For 11 crystals of space group P-6 that contain silicon, the elastic constant C44 and lattice parameter a were calculated with PET-OMAD-S using UPET, and the results are given below. The mean atomic mass is taken from the formula rather than from the calculations.

| crystal | mean atomic mass (u) | C44 (GPa) | a (Å) |
|---|---|---|---|
| Si3Pb3N8 | 58 | 49 | 8.313 |
| Pd6SiGe2 | 90 | 73 | 6.555 |
| TaPt6SiGe | 161 | 74 | 6.936 |
| ZrPd4Si | 91 | 47 | 7.242 |
| Pt6SiGeSn | 154 | 42 | 6.681 |
| ZrPd12Si3Ge2 | 89 | 74 | 6.909 |
| Ir6Si2Ge | 142 | 94 | 6.311 |
| Pt6SiGe2 | 149 | 73 | 6.652 |
| Ta2Pt6Si | 173 | 16 | 7.473 |
| Pd4SiGe | 88 | 76 | 6.524 |
| Zr3Si3N8 | 34 | 35 | 8.323 |

The elastic constant C44 is highest for Ir6Si2Ge (94 GPa) and lowest for Ta2Pt6Si (16 GPa). The elastic constant C44 and the lattice parameter a tend to move in opposite directions: a higher elastic constant C44 usually goes with a smaller lattice parameter a. The tendency does not hold for Si3Pb3N8 and Pt6SiGeSn. Although the elastic constant C44 of Si3Pb3N8, 49 GPa, is higher than that of Pt6SiGeSn, 42 GPa, its lattice parameter a of 8.313 Å is larger than the 6.681 Å of Pt6SiGeSn. Averaged over the 7 crystals that contain germanium, the elastic constant C44 is 72 GPa. For the rest it is 37 GPa.